The table below lists change in volume per atom, substitution energy and distance to the site's neighbours for 10 point defects in crystals that contain carbon, all calculated with PBEsol in the unnamed code.

| crystal | crystal structure | defect | change in volume (%) | substitution energy (eV) | mean distance to neighbours (Å) |
|---|---|---|---|---|---|
| Ti3AlC | Pm-3m | N-doped, cell of 35 atoms | -0.58 | -1.996 | 2.0502 |
| ZrSiC2 | P6_3mc | Ta-doped, cell of 32 atoms | -1.01 | 0.436 | 2.0429 |
| Hf5C2N3 | R-3m | B-doped, cell of 30 atoms | 0.76 | 1.068 | 2.3039 |
| Fe3C | Pnma | Mn-doped, cell of 32 atoms | -0.27 | -0.063 | 1.9583 |
| HfTa4C5 | R-3m | Nb-doped, cell of 40 atoms | -0.49 | 0.891 | 2.2532 |
| HfC | rock salt | Si-doped, cell of 54 atoms | 1.69 | 2.904 | 2.4603 |
| Ta4NbC4 | I4/m | S-doped, cell of 36 atoms | 2.15 | 1.450 | 2.3943 |
| Zr2CN | R-3m | Si-doped, cell of 32 atoms | 2.90 | 3.133 | 2.4632 |
| Si5C | I-4m2 | P-doped, cell of 54 atoms | -0.35 | -0.347 | 2.2715 |
| HfNbAlC | P-3m1 | N-doped, cell of 32 atoms | -0.81 | -2.053 | 2.2166 |

As a rule, crystals with a larger change in volume per atom here also have a larger distance to the site's neighbours, though not every pair follows it. The tendency does not hold for Mn-doped Fe3C compared with N-doped HfNbAlC. Although the change in volume per atom of Mn-doped Fe3C is larger, at -0.27 % against -0.81 %, its distance to the site's neighbours of 1.9583 Å is smaller than the 2.2166 Å of N-doped HfNbAlC. Of all entries, Si-doped Zr2CN has the largest distance to the site's neighbours, at 2.4632 Å, and Mn-doped Fe3C the smallest, at 1.9583 Å.